Point defects in crystals that contain arsenic: change in volume per atom and distance to the site's neighbours

The table below lists the change in volume per atom and distance to the site's neighbours of 8 point defects in crystals that contain arsenic, all calculated with HSE06 in VASP.

| crystal | crystal structure | defect | change in volume (%) | mean distance to neighbours (Å) |
|---|---|---|---|---|
| InAs | zinc blende | 6.25% Nb | -0.49 | 2.574 |
| CaCuAs | P6_3/mmc | Ge-doped, cell of 24 atoms | 0.59 | 2.403 |
| SrCuAs | P6_3/mmc | 4.17% Sn | 0.88 | 2.578 |
| Ba2MgAs2 | Cmc2_1 | Cs-doped, cell of 30 atoms | 0.95 | 3.509 |
| Mg2Si2AsP3 | C2 | Bi-doped, cell of 64 atoms | 0.97 | 2.688 |
| AlAs | zinc blende | Bi-doped, cell of 54 atoms | 1.26 | 2.637 |
| CdGeAs2 | I-42d | Bi-doped, cell of 40 atoms | 1.56 | 2.737 |
| CdAs2 | I4_122 | 6.25% Bi | 2.02 | 2.826 |

The distance to the site's neighbours is largest for Cs-doped Ba2MgAs2 and smallest for Ge-doped CaCuAs, with values of 3.509 Å and 2.403 Å respectively. A larger distance to the site's neighbours usually goes with a larger change in volume per atom in this table.

The trend does not hold for Cs-doped Ba2MgAs2 and Bi-doped AlAs. Although the distance to the site's neighbours of Cs-doped Ba2MgAs2 is larger (3.509 Å compared with 2.637 Å), its change in volume per atom of 0.95 % is smaller than the 1.26 % of Bi-doped AlAs. Although their distances to the site's neighbours are almost equal, at 2.574 Å and 2.578 Å, InAs with 6.25% Nb and SrCuAs with 4.17% Sn differ markedly in change in volume per atom: -0.49 % against 0.88 %.